## A table of band gap and volume per atom for crystals of space group R3m that contain selenium

For 10 crystals of space group R3m that contain selenium we list here the band gap and volume per atom, which were obtained from calculations with PBEsol, carried out in VASP. The mean atomic mass is listed alongside the calculated values, although it follows simply from the composition given by the formula. As is usual for PBEsol, the band gaps obtained here are likely to be smaller than measured ones.

```
crystal,band gap (eV),mean atomic mass (u),volume per atom (Å³)
MgSiSeC,0.245,35.8,18.4
AgAsSeS,0.000,73.5,19.4
MgGeSeC,0.000,47.0,19.4
Na2Li2SeS,2.602,28.5,20.7
MgSnSeC,0.000,58.5,21.6
GeSnSeS,0.157,75.6,22.8
Zn2Hg3Se2S3,0.000,98.7,24.2
Zn4HgTe2Se3,0.000,95.4,25.7
Zn3Hg5Se7S,0.000,111.5,26.0
MgHg4Te2Se3,0.000,131.9,30.7
```

The volume per atom broadly follows the mean atomic mass, so that crystals whose mean atomic mass is higher tend to have a volume per atom that is larger too. Compare AgAsSeS and Na2Li2SeS. Although the mean atomic mass of AgAsSeS is higher (73.5 u against 28.5 u), its volume per atom (19.4 Å³) is smaller than the 20.7 Å³ of Na2Li2SeS. The series MgSiSeC 18.4 Å³, MgGeSeC 19.4 Å³, MgSnSeC 21.6 Å³ differs only in one element, taken from successively lower rows of the same group, and the volume per atom grows at every step.